**Computed band gap, ionisation energy and electron affinity for a set of sheets that contain bromine**

We calculated the band gap, ionisation energy and electron affinity of 7 sheets that contain bromine with LDA as implemented in VASP, and the values are collected in the table. Structural relaxation had been carried out beforehand with PBE+D3(BJ), and those structures were used without change.

```json
[
  {"crystal": "CaCdBr4", "form": "2 layers", "band gap (eV)": 3.011, "ionisation energy (eV)": 7.530, "electron affinity (eV)": 4.5},
  {"crystal": "ZnGeBr6", "form": "2 layers", "band gap (eV)": 1.281, "ionisation energy (eV)": 7.095, "electron affinity (eV)": 5.8},
  {"crystal": "AuBr", "form": "2 layers", "band gap (eV)": 1.571, "ionisation energy (eV)": 5.529, "electron affinity (eV)": 4.0},
  {"crystal": "InBrO", "form": "2 layers", "band gap (eV)": 2.042, "ionisation energy (eV)": 7.335, "electron affinity (eV)": 5.3},
  {"crystal": "NbSe2Br2", "form": "2 layers", "band gap (eV)": 0.884, "ionisation energy (eV)": 5.348, "electron affinity (eV)": 4.5},
  {"crystal": "MgGeBr6", "form": "single layer", "band gap (eV)": 1.456, "ionisation energy (eV)": 7.273, "electron affinity (eV)": 5.8},
  {"crystal": "TiBrN", "form": "2 layers", "band gap (eV)": 0.504, "ionisation energy (eV)": 6.460, "electron affinity (eV)": 6.0}
]
```

Of the crystals in the table, CaCdBr4 had the largest band gap (3.011 eV) and TiBrN the smallest band gap (0.504 eV). When the crystals were compared pairwise, the one with the higher ionisation energy usually also had the larger band gap. For ZnGeBr6 and AuBr, the relation was reversed: ZnGeBr6 had the higher ionisation energy (7.095 eV, compared with 5.529 eV), yet its band gap (1.281 eV) was smaller than that of AuBr (1.571 eV).